I computed the longitudinal speed of sound, transverse speed of sound and Poisson's ratio for 8 crystals of space group Pm that contain arsenic with PET-OMAD-S+D3(BJ), using UPET 0.3.1, and collect the results in the following table. Unlike the other columns, the mean atomic mass comes from the formula and not from any calculation.

```
crystal         longitudinal speed of sound (km/s)  mean atomic mass (u)  transverse speed of sound (km/s)  Poisson's ratio
Al3GaAs2P2                                   6.038                  45.3                             3.303           0.2866
Al2In4B2Sb3As5                               4.351                  79.7                             2.286           0.3093
Al5Ga2In3As10                                4.752                  68.4                             2.552           0.2972
Ga4In4As7P                                   4.335                  80.8                             2.327           0.2976
Al3GaSbAs2P                                  5.313                  56.7                             2.905           0.2869
Ga4In4AsP7                                   5.040                  64.4                             2.723           0.2939
Al3GaInAs5                                   4.948                  64.0                             2.678           0.2929
Al3GaSb2As2                                  4.792                  68.0                             2.642           0.2817
```

Crystals with a higher longitudinal speed of sound mostly have a higher transverse speed of sound as well. The tendency does not hold for Al2In4B2Sb3As5 and Ga4In4As7P: although the longitudinal speed of sound of Al2In4B2Sb3As5 (4.351 km/s) is higher than that of Ga4In4As7P (4.335 km/s), the transverse speed of sound of Al2In4B2Sb3As5 (2.286 km/s) is lower than that of Ga4In4As7P (2.327 km/s). Split into two groups, the table gives a mean longitudinal speed of sound of 4.685 km/s for the 5 crystals that contain indium and 5.381 km/s for all others.